For 7 crystals that contain copper, the formation energy and density were calculated with r2SCAN using GPAW 26.7.0, and the results are given below.

| crystal | structure | formation energy (eV/atom) | density (g/cm³) |
|---|---|---|---|
| CuRu3 | Pmm2 | 0.23 | 11.52 |
| CuAg | P4/nmm | 0.07 | 9.83 |
| Ni2Cu3 | C2/m | 0.06 | 9.26 |
| InCu | R-3m | 0.15 | 8.36 |
| LuCuS2 | P3m1 | -1.58 | 6.47 |
| ZrZnCu2Se4 | I-42m | -0.77 | 5.39 |
| Rb2InCuCl6 | Fm-3m | -1.61 | 3.63 |

Crystals with a higher formation energy mostly have a higher density as well. Compared with CuAg, InCu has a higher formation energy (0.15 eV/atom against 0.07 eV/atom) but a lower density (8.36 g/cm³ against 9.83 g/cm³), which runs against the trend. Among these crystals, the density is highest for CuRu3 (11.52 g/cm³) and lowest for Rb2InCuCl6 (3.63 g/cm³).